### Point defects in crystals that contain germanium and their gap between filled and empty levels, defect formation energy and maximum shift of a host atom

Here are 8 point defects in crystals that contain germanium. The columns show gap between filled and empty levels, defect formation energy and maximum shift of a host atom. These are calculated values. The method is r2SCAN, and the program is the unnamed code.

```
crystal     crystal structure                                             defect  gap between filled and empty levels (eV)  defect formation energy (eV)  max. shift of a host atom (Å)
NiRuSiGe                 P2_1                       Ge vacancy, cell of 31 atoms                                      0.00                           1.8                            0.2
Si3Ge3N8                 Imm2          N vacancy (site 4 of 4), cell of 27 atoms                                      0.00                           4.7                            0.1
SiGe4Sn3                   Cm                Sn-on-Si antisite, cell of 32 atoms                                      0.00                           0.1                            0.2
Si3Ge                    P3m1        Si vacancy (site 6 of 12), cell of 47 atoms                                      0.00                           3.8                            0.3
SiGe2Sn                 P-4m2                Sn-on-Ge antisite, cell of 32 atoms                                      0.21                           0.3                            0.1
Si2Ge3SnN8                 Pm  Sn-on-Si antisite (site 2 of 2), cell of 42 atoms                                      2.65                           3.9                            0.4
SiGe2SnO8                  P1          O vacancy (site 7 of 8), cell of 35 atoms                                      3.64                           3.6                            0.5
Ca2GeO4                P2_1/c  Ge-on-Ca antisite (site 2 of 2), cell of 28 atoms                                      3.71                           5.4                            0.5
```

Compare the gap between filled and empty levels with the maximum shift of a host atom. Crystals with a larger gap between filled and empty levels mostly have a larger maximum shift of a host atom too. This is a tendency, not a rule. Not every pair fits. The Sn-on-Ge antisite in SiGe2Sn has the larger gap between filled and empty levels, 0.21 eV compared with 0.00 eV for the Si vacancy in Si3Ge. Its maximum shift of a host atom, 0.1 Å, is smaller than the 0.3 Å of the Si vacancy in Si3Ge.

All defects here carry no charge. Atoms are exchanged with the pure elements.